**Crystals of two elements compared by c-axis product of resistivity and mean free path and c-axis Drude plasma energy**

This brief covers 9 crystals of two elements. For each, it gives c-axis product of resistivity and mean free path and c-axis Drude plasma energy. The values come from PBEsol calculations run in VASP.

| crystal | structure | c-axis product of resistivity and mean free path (×10⁻¹⁶ Ω m²) | c-axis Drude plasma energy (eV) |
|---|---|---|---|
| NiCu3 | I4/mmm | 7.3 | 6.5 |
| Hf2S | P6_3/mmc | 21.8 | 3.3 |
| Al4Co | I4/mmm | 10.8 | 5.8 |
| Pt3Mo | I4/mmm | 14.0 | 4.0 |
| Zr3Mo2 | R-3m | 7.3 | 5.3 |
| TiRu | CsCl type | 14.6 | 5.0 |
| ZrAs | R3m | 72.1 | 1.5 |
| Pt3Re | I4/mmm | 13.6 | 4.1 |
| Na2Zn | I4/mcm | 9.0 | 6.9 |

The c-axis product of resistivity and mean free path and the c-axis Drude plasma energy tend to move in opposite directions. Crystals with a larger c-axis product of resistivity and mean free path mostly have a lower c-axis Drude plasma energy. Na2Zn and Zr3Mo2 form an exception. Na2Zn has a larger c-axis product of resistivity and mean free path (9.0 ×10⁻¹⁶ Ω m² against 7.3 ×10⁻¹⁶ Ω m²). Its c-axis Drude plasma energy is higher all the same (6.9 eV against 5.3 eV).